Computed values for point defects in crystals that contain silicon: gap between filled and empty levels and maximum atomic spin moment

Below, the gap between filled and empty levels and maximum atomic spin moment of 8 point defects in crystals that contain silicon are shown. These values were obtained from r2SCAN calculations in VASP 6.6.1. A separate method, PBEsol, was used earlier to relax the structures.

<table>
<tr><th>crystal</th><th>crystal structure</th><th>defect</th><th>gap between filled and empty levels (eV)</th><th>max. spin moment of an atom (μB)</th></tr>
<tr><td>Si3Ge3N8</td><td>P-6</td><td>6.25% C</td><td>1.31</td><td>0.394</td></tr>
<tr><td>SnSiO4</td><td>P2</td><td>8.33% N</td><td>1.33</td><td>0.578</td></tr>
<tr><td>Si3N4</td><td>P6_3/m</td><td>C-doped, cell of 28 atoms</td><td>1.18</td><td>0.391</td></tr>
<tr><td>SiGeO4</td><td>C222_1</td><td>Fe-doped, cell of 24 atoms</td><td>1.17</td><td>3.232</td></tr>
<tr><td>MgSiAs2</td><td>I-42d</td><td>Si-on-As antisite, cell of 32 atoms</td><td>0.45</td><td>0.202</td></tr>
<tr><td>Y2Si2O7</td><td>C2/m</td><td>Bi-doped, cell of 33 atoms</td><td>1.01</td><td>0.328</td></tr>
<tr><td>ZrTiSi2O8</td><td>Pm</td><td>12.5% N</td><td>1.51</td><td>0.578</td></tr>
<tr><td>SiO2</td><td>P4_12_12</td><td>Ga-doped, cell of 24 atoms</td><td>0.00</td><td>0.135</td></tr>
</table>

The maximum atomic spin moment and the gap between filled and empty levels tend to rise together. A larger maximum atomic spin moment is mostly found with a larger gap between filled and empty levels. Fe-doped SiGeO4 is an exception. Its maximum atomic spin moment is larger than that of Si3Ge3N8 with 6.25% C (3.232 μB against 0.394 μB). Yet its gap between filled and empty levels, 1.17 eV, is smaller than that of Si3Ge3N8 with 6.25% C, 1.31 eV. At the top of the range in gap between filled and empty levels stands ZrTiSi2O8 with 12.5% N, with 1.51 eV. At the bottom stands Ga-doped SiO2, with 0.00 eV.